## Crystals with the bcc structure compared by elastic constant C12, density and density of states near the Fermi level

The table lists elastic constant C12, density and density of states near the Fermi level for 10 crystals with the bcc structure, calculated at the PBEsol level with Quantum ESPRESSO 7.5.

| crystal | C12 (GPa) | density (g/cm³) | DOS within 0.2 eV of the Fermi level (states/eV per atom) |
|---|---|---|---|
| Li | 13 | 0.57 | 0.48 |
| Rb | 3 | 1.65 | 0.89 |
| Mg | 38 | 1.80 | 0.42 |
| Cs | 2 | 2.03 | 1.28 |
| Sc | 57 | 3.13 | 2.52 |
| Sn | 60 | 7.53 | 0.57 |
| Mo | 174 | 10.41 | 0.62 |
| Ag | 120 | 10.66 | 0.28 |
| Tl | 35 | 11.99 | 0.44 |
| Au | 179 | 19.25 | 0.28 |

Among these crystals, Au shows the highest elastic constant C12 and Cs the lowest, with 179 GPa and 2 GPa. Elastic constant C12 and density tend to increase together across the table. Compared with Tl, Sn has a higher elastic constant C12, 60 GPa against 35 GPa, but a lower density, 7.53 g/cm³ against 11.99 g/cm³.